**Crystals that contain oxygen and their calculated volume per atom, band gap and density**

We consider 9 crystals that contain oxygen. Their volume per atom, band gap and density, given in the table, are results of rSCAN calculations carried out in VASP 6.6.1. The mean atomic mass requires no calculation of the kind described above, since it is fixed by the formula.

```
crystal                    volume per atom (Å³)  mean atomic mass (u)  band gap (eV)  density (g/cm³)
Sc2AlGaO6 (R3)                            10.20                  28.3          5.392              4.6
ZrSnPb2O6 (Fm-3m)                         13.93                  72.0          3.026              8.6
CaO (rock salt)                           13.78                  28.0          4.196              3.4
ReBiO4 (Cmcm)                             13.33                  76.5          0.000              9.5
Ag2O (Pn-3m)                              17.87                  77.2          0.241              7.2
KBiO3 (cubic perovskite)                  14.89                  59.2          0.000              6.6
HfSnO4 (Cmmm)                             12.22                  60.2          3.036              8.2
BaSnO3 (cubic perovskite)                 14.18                  60.8          1.450              7.1
Al2O3 (R-3)                                8.86                  20.4          6.939              3.8
```

A larger band gap is generally accompanied by a lower mean atomic mass in this table. One exception is ZrSnPb2O6. Its band gap of 3.026 eV exceeds the 0.000 eV of KBiO3, while its mean atomic mass, at 72.0 u, is higher than that of KBiO3, at 59.2 u.